## Calculated band gap and density for crystals that contain lithium

For 10 crystals that contain lithium, the table gives the band gap and density as calculated in VASP at the AM05 level.

| crystal | structure | band gap (eV) | density (g/cm³) |
|---|---|---|---|
| LiMg7 | P-6m2 | 0.000 | 1.7 |
| LiAl | Fd-3m | 0.000 | 1.8 |
| RbLiSO | P3m1 | 0.951 | 2.5 |
| Li6SbAs | Amm2 | 0.480 | 2.8 |
| Li9Sb2As | Cmcm | 0.471 | 2.9 |
| Rb2LiFeF6 | P-3m1 | 1.319 | 3.6 |
| LiAlTe2 | I-42d | 2.411 | 4.0 |
| LiYCu2P2 | P-3m1 | 0.000 | 5.4 |
| Li2TaNbN2Cl2 | P-6m2 | 0.000 | 6.0 |
| LiPd2Si | Heusler | 0.000 | 8.1 |

The density does not follow the band gap in any clear way here.